**Calculation of gap between filled and empty levels and distance to the site's neighbours for selenium-doped crystals**

The gap between filled and empty levels and distance to the site's neighbours of 11 selenium-doped crystals have been calculated with r2SCAN, using the unnamed plane-wave code. The results are collected in the following table.

| crystal | crystal structure | defect | gap between filled and empty levels (eV) | mean distance to neighbours (Å) |
|---|---|---|---|---|
| ZnSnO3 | R-3 | Se-doped, cell of 40 atoms | 0.6 | 2.48 |
| MgTe | R3m | Se-doped, cell of 42 atoms | 3.1 | 2.62 |
| TaGaO4 | P2/c | Se-doped, cell of 24 atoms | 2.3 | 2.39 |
| MgS | rock salt | Se-doped, cell of 32 atoms | 3.4 | 2.66 |
| ZnCd2Hg3Te3S3 | Cm | Se-doped, cell of 36 atoms | 0.0 | 2.44 |
| Sc2GaInN4 | P3m1 | Se-doped, cell of 32 atoms | 0.0 | 2.55 |
| NbInO4 | P2/c | Se-doped, cell of 24 atoms | 2.7 | 2.47 |
| ZnS | zinc blende | Se-doped, cell of 32 atoms | 2.6 | 2.43 |
| MgZn3O4 | P3m1 | Se-doped, cell of 32 atoms | 0.8 | 2.34 |
| CdTe | zinc blende | Se-doped, cell of 32 atoms | 1.1 | 2.69 |
| ScIn3S6 | R3 | Se-doped, cell of 30 atoms | 1.8 | 2.72 |

Although Se-doped ZnCd2Hg3Te3S3 and Se-doped ZnS have almost equal distances to the site's neighbours (2.44 Å and 2.43 Å), their gaps between filled and empty levels are clearly different, at 0.0 eV and 2.6 eV. Across these crystals, the distance to the site's neighbours gives no clear indication of the gap between filled and empty levels.